The table lists 12 crystals that contain tungsten with their elastic constant C13, mean nearest-neighbour distance and elastic constant C12. We calculate all values with rev-vdW-DF2 in CP2K.

```
crystal   structure  C13 (GPa)  mean nearest-neighbour distance (Å)  C12 (GPa)
TaWTe4        P-6m2       11.4                               2.7898       35.1
WAs2         I4/mcm      123.8                               2.6006       69.7
TaWSe2S2      P-6m2       11.0                               2.5138       49.8
WSeS          P-6m2       11.3                               2.4848       46.1
WSeS          P-3m1       11.4                               2.4660       45.9
WSeS            R3m       15.0                               2.4650       47.7
WSe3         P4/nmm        7.3                               2.3630       45.0
WO2        P6_3/mmc       18.2                               2.0392      178.5
WN         wurtzite      241.7                               1.9929      247.3
WC         wurtzite      223.8                               1.9757      188.4
WO2          rutile      161.3                               1.9668      338.0
WO3          P4/nmm       93.9                               1.8273      198.2
```

Crystals with a higher elastic constant C12 mostly have a higher elastic constant C13 as well. An exception is TaWSe2S2 against TaWTe4: TaWSe2S2 has the higher elastic constant C12 of the two (49.8 GPa against 35.1 GPa), yet its elastic constant C13 of 11.0 GPa is lower than that of TaWTe4 (11.4 GPa).